## Calculated electron affinity and ionisation energy in sheets that contain antimony

Calculations with LDA in GPAW 26.7.0 gave electron affinity and ionisation energy for 11 sheets that contain antimony. The table collects the results. The structures used here come from an earlier relaxation with PBE+D3(BJ).

```
crystal,form,electron affinity (eV),ionisation energy (eV)
BiSbS3,"turned 180°, S over S",5.36,6.032
Sb4Se3S3,3 layers,5.09,5.305
BiSbTeSe2,2 layers,5.06,5.535
AgSbBr4,3 layers,5.00,6.242
Sb2TeSe2,single layer,4.93,5.688
Sb2TeSeS,3 layers,4.85,5.314
SbAsTe2Se,2 layers,4.55,5.030
Bi2Sb2Te5Se,single layer,4.45,5.204
Bi2Sb4Te9,2 layers,4.39,4.816
SbAsTe2S,single layer,4.35,5.119
Sb6Te8S,single layer,4.33,4.997
```

The table shows a tendency. As the ionisation energy grows, the electron affinity mostly grows as well. One exception is Sb2TeSe2. Its ionisation energy of 5.688 eV exceeds the 5.305 eV of Sb4Se3S3. Its electron affinity, 4.93 eV, is nevertheless smaller than the 5.09 eV of Sb4Se3S3. Averaged over the 8 crystals that contain tellurium, the ionisation energy is 5.213 eV. Averaged over the others, it is 5.860 eV. At 6.242 eV, AgSbBr4 has the highest ionisation energy in the table. At the other end stands Bi2Sb4Te9, with 4.816 eV.